Using PBE in VASP 6.6.1, densities of states near the Fermi level were calculated for 9 crystals that contain oxygen, and the table gives the results. All structures come from an earlier relaxation with r2SCAN, a different method. Unlike the other columns, the mean atomic mass comes from the formula, not from the calculations.

| crystal | DOS within 0.2 eV of the Fermi level (states/eV per atom) | mean atomic mass (u) |
|---|---|---|
| Li2NbBiO6 (P4/m) | 0.024 | 41.2 |
| SrNb2PbO6 (P4/mmm) | 0.311 | 57.7 |
| Zn2SnO3 (I4/mmm) | 0.122 | 49.6 |
| K2TiMoO6 (P4/mmm) | 0.095 | 31.8 |
| Sr2ZrNbO6 (I4/m) | 0.238 | 45.5 |
| In2CdSnO6 (P-6m2) | 0.094 | 55.7 |
| AuO2 (I4_1/amd) | 0.373 | 76.3 |
| AuO2 (fluorite) | 0.815 | 76.3 |
| HfIn2CdO6 (P-6m2) | 0.111 | 61.7 |

With 0.815 states/eV per atom, AuO2 (fluorite) has the highest density of states near the Fermi level in the table, while Li2NbBiO6 has the lowest, 0.024 states/eV per atom. In most cases, the mean atomic mass is higher where the density of states near the Fermi level is higher. Sr2ZrNbO6 runs against this: its density of states near the Fermi level is higher than that of In2CdSnO6 (0.238 states/eV per atom against 0.094 states/eV per atom), yet its mean atomic mass, 45.5 u, is lower than the 55.7 u of In2CdSnO6. A clear contrast appears between K2TiMoO6 and In2CdSnO6: nearly equal in density of states near the Fermi level (0.095 states/eV per atom, 0.094 states/eV per atom), they differ in mean atomic mass (31.8 u, 55.7 u).